Computed values for point defects in crystals that contain aluminium: outward shift of the neighbours, defect formation energy and maximum shift of a host atom

We look at 12 point defects in crystals that contain aluminium in this table. The columns hold the outward shift of the neighbours, defect formation energy and maximum shift of a host atom. Every value was calculated with VASP 6.6.1 using r2SCAN.

| crystal | crystal structure | defect | mean outward shift of neighbours (Å) | defect formation energy (eV) | max. shift of a host atom (Å) |
|---|---|---|---|---|---|
| Al3GaBiAs3 | R3m | Al vacancy (next to 1 As and 3 Bi), cell of 31 atoms | −0.296 | 1.1 | 0.360 |
| Al3InC3 | P-6m2 | Al-on-In antisite, cell of 28 atoms | −0.211 | −0.7 | 0.211 |
| Al5GaAs3P3 | P3m1 | P-on-As antisite (site 2 of 3), cell of 48 atoms | −0.056 | −0.2 | 0.075 |
| Al3Ga2In3N8 | P3m1 | Al-on-Ga antisite (site 2 of 2), cell of 48 atoms | −0.054 | −1.9 | 0.061 |
| LiAlAg2 | Heusler | Al vacancy, cell of 31 atoms | −0.047 | 1.4 | 0.047 |
| TiAl6W | C2/m | Al vacancy (next to 8 Al, 2 Ti and 2 W), cell of 23 atoms | −0.021 | 1.8 | 0.101 |
| AlGaIn2Sb4 | P-4m2 | Al-on-Ga antisite, cell of 32 atoms | 0.007 | −0.1 | 0.008 |
| ScAlN2 | R-3m | N vacancy (next to 6 Sc), cell of 31 atoms | 0.042 | 4.7 | 0.043 |
| AlIn2N3 | P3m1 | N vacancy (site 6 of 6), cell of 35 atoms | 0.068 | 3.9 | 0.387 |
| AlInSbN | P3m1 | Sb-on-In antisite (3-fold site), cell of 32 atoms | 0.077 | 1.7 | 0.080 |
| Al4Sb3As | I-42m | Sb-on-As antisite, cell of 32 atoms | 0.145 | 0.7 | 0.146 |
| HfTiAl4O10 | Amm2 | Al vacancy (site 1 of 2), cell of 47 atoms | 0.173 | 12.6 | 0.276 |

Start with the extremes. The N vacancy in AlIn2N3 has the largest maximum shift of a host atom in the table, at 0.387 Å. The Al-on-Ga antisite in AlGaIn2Sb4 has the smallest, at 0.008 Å. Now compare maximum shift of a host atom and defect formation energy. In this table there is no clear relation between them. Each defect is neutral. The energy counts atoms as taken from or given to the pure elements.